**Worked example: formation energy and lattice parameter a of crystals of space group P4_2/nmc that contain boron**

This exercise uses 10 crystals of space group P4_2/nmc that contain boron. Their formation energy and lattice parameter a come from calculations with PBE in VASP. The mean atomic mass needs no calculation of the crystal. The formula is enough.

```
crystal  formation energy (eV/atom)  mean atomic mass (u)  a (Å)
YNi4B4                       -0.442                    41  5.045
YCo4B4                       -0.507                    41  5.004
ErFe4B4                      -0.456                    48  5.010
TbCo4B4                      -0.499                    49  5.008
DyNi4B4                      -0.444                    49  5.042
DyCo4B4                      -0.508                    49  5.002
HoCo4B4                      -0.514                    49  4.996
ErCo4B4                      -0.520                    50  4.991
TmCo4B4                      -0.524                    50  4.986
LuCo4B4                      -0.528                    50  4.977
```

Sort the crystals by lattice parameter a. They stand in the same order when sorted by formation energy. There is no exception.